The band gaps shown here for 13 crystals of space group P6_3mc were not measured but calculated, with LDA as implemented in CP2K. The atomic positions and cell shapes were taken from an earlier relaxation with r2SCAN. The mean atomic mass required no calculation of the crystal and was obtained from the formula alone.

| crystal | band gap (eV) | mean atomic mass (u) |
|---|---|---|
| MoN | 0.00 | 55 |
| Ti2AlMoC2 | 0.00 | 40 |
| AlGaInAs3 | 0.00 | 73 |
| In2BN3 | 0.46 | 47 |
| ZrSiC2 | 0.76 | 36 |
| ZnTe | 1.16 | 96 |
| Zn4S3O | 1.22 | 47 |
| ZnS | 1.88 | 49 |
| CdHClO | 2.19 | 41 |
| Sc2BN3 | 2.20 | 24 |
| MgS | 3.03 | 28 |
| GaAl3N4 | 3.63 | 26 |
| Al2BN3 | 4.37 | 18 |

A tendency was apparent for the mean atomic mass to be lower in crystals whose band gap was larger. An exception to this tendency was ZnTe: its band gap was larger than that of Ti2AlMoC2 (1.16 eV against 0.00 eV), yet its mean atomic mass was higher (96 u against 40 u).